### Formation energy, density and volume per atom across a set of crystals that contain bismuth

This section collects the formation energy, density and volume per atom of 9 crystals that contain bismuth. Every value was obtained from r2SCAN calculations carried out in VASP 6.6.1.

```
crystal	structure	formation energy (eV/atom)	density (g/cm³)	volume per atom (Å³)
Ta4Fe4Bi3Sb	P-43m	0.1466	13.0	18.1
ZnCu6Bi	Pmm2	0.1139	9.8	13.9
In2Ni3Bi2	C2/m	-0.0423	10.2	19.2
CuBiTe2	R-3m	-0.0643	8.1	26.9
Ta4Fe4BiSb3	P-43m	-0.0781	12.0	17.5
NaBiO2	R-3m	-1.4064	7.3	15.0
SrTiBi2O6	R32	-2.0486	6.6	16.4
TiAlBi2O6	P4/mmm	-2.1798	8.5	11.5
KSrNbBiO6	F-43m	-2.3459	6.0	14.5
```

In these crystals, a higher density generally goes along with a higher formation energy. Comparing Ta4Fe4BiSb3 with ZnCu6Bi shows a departure from the tendency: Ta4Fe4BiSb3 has the higher density (12.0 g/cm³ versus 9.8 g/cm³) but the lower formation energy (-0.0781 eV/atom versus 0.1139 eV/atom). A further exception is found in TiAlBi2O6 and NaBiO2. With 8.5 g/cm³, TiAlBi2O6 has a higher density than NaBiO2, which has 7.3 g/cm³, but the formation energy of TiAlBi2O6, -2.1798 eV/atom, is lower than the -1.4064 eV/atom of NaBiO2. Among all entries, the highest density is found for Ta4Fe4Bi3Sb and the lowest density for KSrNbBiO6, with values of 13.0 g/cm³ and 6.0 g/cm³ respectively.